Using LDA as implemented in CP2K, we obtain the mean nearest-neighbour distance and density of 11 crystals of four elements, shown in the table. We take the mean atomic mass from the formula, so it does not depend on the calculations.

| crystal | structure | mean nearest-neighbour distance (Å) | density (g/cm³) | mean atomic mass (u) |
|---|---|---|---|---|
| BiSbTe2S | R3m | 2.95 | 7.0 | 124 |
| GeSnSb4Te8 | Cm | 2.97 | 6.6 | 121 |
| SbAsTe2Se | C2 | 2.61 | 6.3 | 106 |
| Sc6InBiN8 | C2/m | 2.20 | 6.2 | 44 |
| Sn4TeSeS2 | P2/c | 2.87 | 6.1 | 93 |
| MgZnCd2Te4 | Pm | 2.70 | 5.4 | 103 |
| GaInAsP | P-4m2 | 2.45 | 5.1 | 73 |
| Zn4TeSeS2 | P3m1 | 2.36 | 5.1 | 67 |
| MgCdHgS3 | P3m1 | 2.48 | 5.0 | 72 |
| AlGa2SbAs2 | Imm2 | 2.48 | 5.0 | 73 |
| MgIn4CuS8 | F-43m | 2.42 | 4.6 | 57 |

GeSnSb4Te8 has the largest mean nearest-neighbour distance in the table (2.97 Å), and Sc6InBiN8 has the smallest mean nearest-neighbour distance (2.20 Å). The mean atomic mass mostly increases along with the mean nearest-neighbour distance: a larger mean nearest-neighbour distance usually comes with a higher mean atomic mass. The tendency does not hold for Sn4TeSeS2 and SbAsTe2Se. With a mean nearest-neighbour distance of 2.87 Å, Sn4TeSeS2 exceeds SbAsTe2Se (2.61 Å) in this respect, but its mean atomic mass of 93 u is lower than that of SbAsTe2Se, which is 106 u.